**Table of longitudinal speed of sound, Young's modulus and elastic constant C11: crystals of space group R3m**

The following table gives longitudinal speed of sound, Young's modulus and elastic constant C11 for 10 crystals of space group R3m. These are calculated values, obtained with tblite at the GFN1-xTB level.

| crystal | longitudinal speed of sound (km/s) | Young's modulus (GPa) | C11 (GPa) |
|---|---|---|---|
| Al4In3As3P4 | 4.777 | 58.73 | 100.51 |
| Si7GeSn2 | 5.591 | 76.20 | 107.88 |
| Ga7As5P2 | 4.694 | 82.12 | 107.92 |
| Al4SbAsP2 | 5.173 | 46.58 | 108.30 |
| Ga2In3AsP4 | 4.838 | 77.15 | 108.90 |
| Al3In2P5 | 5.744 | 79.38 | 113.31 |
| AlGa3SbP3 | 5.235 | 81.44 | 114.22 |
| B5SbAs2P2 | 7.974 | 280.51 | 322.87 |
| B5P3N2 | 11.843 | 367.47 | 403.21 |
| GeSnC12 | 10.436 | 458.98 | 715.94 |

The highest longitudinal speed of sound belongs to B5P3N2 (11.843 km/s) and the lowest to Ga7As5P2 (4.694 km/s). On the whole, crystals with a higher elastic constant C11 also have a higher longitudinal speed of sound. Compare Ga2In3AsP4 with Si7GeSn2: elastic constant C11 108.90 GPa against 107.88 GPa, longitudinal speed of sound 4.838 km/s against 5.591 km/s. Here the higher elastic constant C11 comes with a lower longitudinal speed of sound, contrary to the tendency. Averaged over the 3 crystals that contain gallium, the longitudinal speed of sound is 4.922 km/s. For the others the mean is 7.363 km/s.